For 6 films with (010) faces, the mean nearest-neighbour distance, surface energy and work function were calculated with r2SCAN. The program used was the unnamed code. The table below shows the results.

| crystal | crystal structure | film | mean nearest-neighbour distance (Å) | surface energy (J/m²) | work function (eV) |
|---|---|---|---|---|---|
| NiCuAgSn(010) | P2_1/m | 6.5 Å | 2.60 | 1.04 | 4.58 |
| NiPdGe2(010) | P2_1/m | 7.0 Å | 2.35 | 1.38 | 4.57 |
| TiAl4Co(010) | Amm2 | 9.8 Å | 2.52 | 1.71 | 4.25 |
| WMoSi2Ge2(010) | Amm2 | 4.6 Å | 2.53 | 1.96 | 4.44 |
| Hf2NbVN4(010) | Cm | 4.7 Å | 2.06 | 2.77 | 3.55 |
| UReB4(010) | Cmmm | 4.6 Å | 2.00 | 2.84 | 3.23 |

In general, the mean nearest-neighbour distance is larger where the work function is larger, although there are exceptions. NiPdGe2(010) and TiAl4Co(010) do not follow this tendency. NiPdGe2(010) has the larger work function (4.57 eV against 4.25 eV), but its mean nearest-neighbour distance is smaller (2.35 Å against 2.52 Å). NiCuAgSn(010) has the largest mean nearest-neighbour distance, 2.60 Å. UReB4(010) has the smallest, 2.00 Å.